### Fermi velocity and density of states near the Fermi level in a set of crystals that contain phosphorus

Listed here are 9 crystals that contain phosphorus together with their Fermi velocity and density of states near the Fermi level. The values come from r2SCAN calculations run in VASP. The structures used here come from an earlier relaxation with rev-vdW-DF2. Mean atomic masses are derived from the formulas and are not outputs of the calculations.

```
crystal	mean Fermi velocity (×10⁵ m/s)	mean atomic mass (u)	DOS within 0.2 eV of the Fermi level (states/eV per atom)
Mn2PI (P3m1)	1.831	67	0.6
BeSiP2 (P-6m2)	6.745	25	0.4
In2PN (P-3m1)	7.397	69	0.3
InBSbP (R3m)	8.843	70	0.3
GePbAsP (R3m)	9.169	96	0.3
Ga2PN (P-3m1)	9.315	46	0.3
GaBSbP (R3m)	9.384	58	0.3
Al2PN (P-3m1)	10.197	25	0.3
B2PN (P-3m1)	10.319	17	0.3
```

Of all entries, Mn2PI shows the lowest Fermi velocity, 1.831 ×10⁵ m/s, while B2PN shows the highest, 10.319 ×10⁵ m/s. Crystals with a higher Fermi velocity tend to have a lower density of states near the Fermi level. Some of these crystals exist only on paper, and calculations of this kind do not show which of them can be made.